Below are 7 gold-doped crystals that contain ruthenium with their substitution energy and change in volume per atom. All values come from MACE-MPA-0 calculations run in MACE.

```
crystal,crystal structure,defect,substitution energy (eV),change in volume (%)
Al2Ru,I4/mmm,"Au-doped, cell of 27 atoms",1.981,1.59
PtRu2,R32,"Au-doped, cell of 24 atoms",1.278,1.20
Ti2Al2RhRu3,P4/mmm,"Au-doped, cell of 32 atoms",1.313,0.90
IrRu,Cm,"Au-doped, cell of 30 atoms",1.497,0.66
Ru,fcc,"Au-doped, cell of 27 atoms",0.977,0.63
Al4NiPtIrRu,Pmmm,"Au-doped, cell of 32 atoms",1.449,0.59
Ta3Ru,P4/mmm,"Au-doped, cell of 32 atoms",1.479,0.57
```

Knowing the substitution energy of a crystal in this table says little about its change in volume per atom. Au-doped Al2Ru has the largest change in volume per atom, at 1.59 %. Au-doped Ta3Ru has the smallest, at 0.57 %.

Defect energies are given for neutral defects, with atoms exchanged with the pure elements.